Listed below are 10 crystals that contain tungsten with their formation energy, density and mean nearest-neighbour distance, as calculated with PET-MAD-S 1.6 in UPET 0.3.1.

```
crystal,structure,formation energy (eV/atom),density (g/cm³),mean nearest-neighbour distance (Å)
NbWC2,P4/mmm,-0.2146,11.5,2.208
Ta2W2CN3,Fmm2,-0.7410,15.4,2.203
NbAl6W2,C222,-0.0967,7.4,2.630
WP,NiAs type,-0.3541,12.3,2.460
Al5W,P6_322,-0.1751,5.9,2.739
TaWMo2N4,P3m1,-0.3812,10.4,1.960
V2WC3,P-62c,-0.3355,9.3,2.133
VWCN,R3m,-0.4272,11.2,2.075
W2MoC3,R32,-0.2066,13.2,2.201
W2MoGe6,C222,0.0831,11.1,2.639
```

The table showed a tendency for crystals of larger mean nearest-neighbour distance to have a higher formation energy. Compared with W2MoC3, WP had a larger mean nearest-neighbour distance, 2.460 Å against 2.201 Å, but a lower formation energy, -0.3541 eV/atom against -0.2066 eV/atom, contrary to the tendency. Ta2W2CN3 and TaWMo2N4 likewise did not follow the tendency: with 2.203 Å against 1.960 Å, Ta2W2CN3 had the larger mean nearest-neighbour distance, while its formation energy was lower, at -0.7410 eV/atom against -0.3812 eV/atom for TaWMo2N4. Although the mean nearest-neighbour distance of NbWC2 (2.208 Å) was close to that of Ta2W2CN3 (2.203 Å), the formation energy differed markedly between them, -0.2146 eV/atom against -0.7410 eV/atom. A mean formation energy of -0.5165 eV/atom was found for the 3 crystals that contain nitrogen, compared with -0.1856 eV/atom for the remainder. No crystal in the table exceeded W2MoGe6 in formation energy, which came to 0.0831 eV/atom, and none fell below Ta2W2CN3, at -0.7410 eV/atom.